Calculated maximum zone-centre phonon frequency without LO shift and minimum optical phonon frequency are given for 13 crystals that contain antimony. The calculations were done with MACE-MPA-0+D3(BJ) in MACE. The mean atomic mass was not calculated here. It is given by the chemical formula alone.

| crystal | mean atomic mass (u) | max. phonon at Γ, no LO shift (cm⁻¹) | min. optical phonon at Γ (cm⁻¹) |
|---|---|---|---|
| Sb2IBrO2 (P4mm) | 80.39 | 433.4 | -42.8 |
| GeSnSb4Te8 (Cm) | 121.37 | 170.1 | 40.3 |
| BiSb3Te6 (Pm) | 133.99 | 171.8 | 46.2 |
| BiSbTe3 (R3m) | 142.71 | 170.1 | 48.6 |
| NbFeSb (half-Heusler) | 90.17 | 237.4 | 198.1 |
| GaInSbP (P3m1) | 84.32 | 331.7 | 51.0 |
| Bi5SbTe8Se (Cm) | 151.10 | 163.8 | 35.9 |
| BiSbS3 (R3m) | 85.38 | 277.2 | 47.7 |
| InSb3Te5Se (Cm) | 119.71 | 172.3 | -25.3 |
| Al5Sb2As3 (R3m) | 60.32 | 361.5 | 40.4 |
| CuSbP2Se6 (C2) | 72.11 | 425.3 | -64.0 |
| BiSb3Te3Se3 (Cm) | 119.40 | 185.9 | 40.0 |
| Al4Sb2AsP (Cm) | 57.17 | 415.0 | 64.9 |

Of all entries, the maximum zone-centre phonon frequency without LO shift of Sb2IBrO2 is highest (433.4 cm⁻¹). That of Bi5SbTe8Se is lowest (163.8 cm⁻¹). Crystals with a higher mean atomic mass mostly have a lower maximum zone-centre phonon frequency without LO shift. This is a tendency, not a strict rule.

One exception is Sb2IBrO2 compared with Al5Sb2As3: Sb2IBrO2 has the higher mean atomic mass of the two (80.39 u against 60.32 u), yet its maximum zone-centre phonon frequency without LO shift is higher (433.4 cm⁻¹ against 361.5 cm⁻¹). A mean maximum zone-centre phonon frequency without LO shift of 172.3 cm⁻¹ is obtained for the 6 crystals that contain tellurium. The remaining crystals give 354.5 cm⁻¹. In the table, imaginary phonon frequencies are given as negative numbers. A negative entry indicates that the structure is not stable in this form.